**The outward shift of the neighbours, density of states near the Fermi level and maximum shift of a host atom of point defects in crystals that contain gold**

The table below lists the outward shift of the neighbours, density of states near the Fermi level and maximum shift of a host atom of 13 point defects in crystals that contain gold, calculated with PBEsol in the unnamed plane-wave code.

```
crystal      crystal structure                                                                                defect  mean outward shift of neighbours (Å)  DOS within 0.4 eV of the Fermi level (states/eV per atom)  max. shift of a host atom (Å)
Mg4Ag3Au                 Im-3m                                                   Mg-on-Ag antisite, cell of 64 atoms                                  0.09                                                      0.285                           0.15
K2AuBr4                 P4/mmm                                                           K vacancy, cell of 27 atoms                                  0.07                                                      0.294                           0.15
AuO                       C2/c                                            Au vacancy (next to 4 O), cell of 31 atoms                                  0.29                                                      0.305                           0.53
Mn2NiAuSb2                 R3m                                            Mn vacancy (4-fold site), cell of 23 atoms                                  0.02                                                      0.306                           0.06
SrAuSi3                   I4mm  Si vacancy (4-fold site), +0.75% biaxial strain in the (001) plane, cell of 24 atoms                                  0.08                                                      0.318                           0.09
Cu2AuPd6Sn3               Pmmm                     Cu-on-Sn antisite (next to 2 Au, 2 Cu and 8 Pd), cell of 24 atoms                                 -0.05                                                      0.339                           0.15
CuAuSn2                  P-6m2                           Au-on-Sn antisite (next to 3 Au and 3 Cu), cell of 32 atoms                                 -0.02                                                      0.342                           0.07
CuAu5Sn6                 P-3m1                                            Sn vacancy (site 3 of 3), cell of 35 atoms                                  0.02                                                      0.360                           0.08
AuPtSn8                   C222                                     Au-on-Sn antisite (site 2 of 2), cell of 30 atoms                                 -0.05                                                      0.411                           0.25
Ca2AgAuSb4               P-4m2                                     Ca-on-Sb antisite (site 1 of 3), cell of 32 atoms                                 -0.26                                                      0.465                           0.33
MnAlFeAu                 F-43m                                                          Mn vacancy, cell of 31 atoms                                 -0.07                                                      0.656                           0.09
Y3Au4                      R-3                                                           Y vacancy, cell of 27 atoms                                 -0.14                                                      0.678                           1.40
AuPt7                    Fm-3m                                   Au-on-Pt antisite (next to 12 Pt), cell of 32 atoms                                  0.02                                                      1.224                           0.02
```

A crystal with a larger outward shift of the neighbours usually has a lower density of states near the Fermi level, with some exceptions. One counterexample is the Au-on-Pt antisite in AuPt7, whose outward shift of the neighbours of 0.02 Å is larger than that of the Cu-on-Sn antisite in Cu2AuPd6Sn3 (-0.05 Å). Its density of states near the Fermi level of 1.224 states/eV per atom is nevertheless higher than the 0.339 states/eV per atom found for the Cu-on-Sn antisite in Cu2AuPd6Sn3. Among these crystals, the Au vacancy in AuO has the largest outward shift of the neighbours, at 0.29 Å, and the Ca-on-Sb antisite in Ca2AgAuSb4 the smallest, at -0.26 Å.